A survey of mean nearest-neighbour distance and band gap in crystals of space group Pm that contain oxygen

This table gathers the mean nearest-neighbour distance and band gap of 13 crystals of space group Pm that contain oxygen, all computed at the PBEsol level with Quantum ESPRESSO 7.5.

| crystal | mean nearest-neighbour distance (Å) | band gap (eV) |
|---|---|---|
| Ag2TeH2O | 1.62 | 0.00 |
| CsNaH2O2 | 1.51 | 2.57 |
| AlGaO3 | 1.90 | 2.83 |
| LaScAlBiO6 | 2.00 | 1.92 |
| LiAgH2O2 | 1.36 | 0.00 |
| CsK3Pb2O6 | 2.30 | 1.37 |
| TaNbVSbO10 | 1.83 | 1.24 |
| Al3GaO6 | 1.88 | 3.30 |
| TiWO5 | 1.86 | 1.29 |
| KNaH2O2 | 1.46 | 2.89 |
| Hf2SiGeO8 | 1.90 | 2.59 |
| RbNaH2O2 | 1.49 | 2.57 |
| Ta2NbVO8 | 1.96 | 0.00 |

Knowing the band gap of one of these crystals says little about its mean nearest-neighbour distance. Although their band gaps are almost equal (2.57 eV for CsNaH2O2, 2.59 eV for Hf2SiGeO8), the two differ markedly in mean nearest-neighbour distance, at 1.51 Å and 1.90 Å. As a rule, PBEsol yields band gaps that are somewhat smaller than the measured values.